The following Young's modulus and elastic constant C44 values were obtained from MACE calculations with MACE-MPA-0. The set comprised 17 crystals of space group R3m that contain sulfur.

| crystal | Young's modulus (GPa) | C44 (GPa) |
|---|---|---|
| Zn5TeSeS3 | 64 | 20.10 |
| ScInS2 | 54 | 16.24 |
| CuSiAsS | 78 | 26.41 |
| Zn4CdTeS4 | 58 | 18.02 |
| MgMnSeS | 88 | 33.73 |
| Mg2Zn2CdS5 | 58 | 17.40 |
| Cu2SiGeAs2S2 | 72 | 23.61 |
| Cd4HgSe2S3 | 36 | 11.35 |
| In2CS | 39 | 7.01 |
| Zn4CdS5 | 70 | 21.87 |
| Ga2CS | 105 | 27.99 |
| ZnS | 80 | 26.18 |
| Al2CS | 141 | 39.20 |
| Zn5SeS4 | 79 | 26.00 |
| Ge4Te3S | 40 | 20.40 |
| Zn5Te2SeS2 | 57 | 18.83 |
| BaHfS2 | 20 | 9.45 |

As a rule, where the Young's modulus was higher, the elastic constant C44 was higher too. Against the tendency, Mg2Zn2CdS5 shows a higher Young's modulus than Ge4Te3S (58 GPa vs. 40 GPa), while its elastic constant C44 is lower (17.40 GPa vs. 20.40 GPa). Replacing one element by the next one down its group lowered the Young's modulus each time (Al2CS 141 GPa, Ga2CS 105 GPa, In2CS 39 GPa).